### Computed elastic constant C33 and longitudinal speed of sound for a set of crystals that contain lead

The table lists the elastic constant C33 and longitudinal speed of sound of 19 crystals that contain lead, calculated with PBE in the unnamed code.

| crystal | structure | C33 (GPa) | longitudinal speed of sound (km/s) |
|---|---|---|---|
| NiRhPb4 | I422 | 115 | 3.0 |
| CaSn2PbO6 | P4/mmm | 275 | 6.0 |
| TlPb | R-3m | 52 | 2.0 |
| MoPb2 | P6_222 | 188 | 3.3 |
| HfAl2PbO6 | P4/mmm | 312 | 6.4 |
| Pb2SeS | R-3m | 74 | 3.4 |
| HfTi2Pb3O9 | P4mm | 38 | 3.6 |
| WPb2 | P6_422 | 181 | 3.0 |
| Cd2PbSe2S | P-3m1 | 91 | 3.6 |
| Ca3PbF8 | P4/mmm | 145 | 5.1 |
| Pb4TeSe3 | R3m | 36 | 2.5 |
| SrSn2PbO6 | P4/mmm | 268 | 5.8 |
| ZrTiPb2O6 | P4/mmm | 281 | 5.9 |
| InPt5Pb | P4/mmm | 203 | 3.6 |
| ScPb2SbO6 | P4/mmm | 255 | 5.5 |
| NbPb2 | P6_222 | 203 | 3.5 |
| HfTiPb2O6 | P4mm | 73 | 4.1 |
| SnPb2S3 | P-3m1 | 80 | 3.8 |
| Sr2MgNb2PbO9 | P-3m1 | 244 | 6.2 |

In terms of elastic constant C33, HfAl2PbO6 comes top with 312 GPa and Pb4TeSe3 bottom with 36 GPa. The elastic constant C33 and the longitudinal speed of sound tend to go up and down together across the table. Compare HfTiPb2O6 and MoPb2: the longitudinal speed of sound is higher for HfTiPb2O6 (4.1 km/s as opposed to 3.3 km/s), yet the elastic constant C33 of HfTiPb2O6 is lower, at 73 GPa against 188 GPa. HfTi2Pb3O9 and NiRhPb4 also run against the trend: HfTi2Pb3O9 has the higher longitudinal speed of sound (3.6 km/s against 3.0 km/s), yet its elastic constant C33 of 38 GPa is lower than that of NiRhPb4 (115 GPa). Among the 3 crystals that contain selenium, the elastic constant C33 averages 67 GPa. Among the remaining crystals it averages 182 GPa.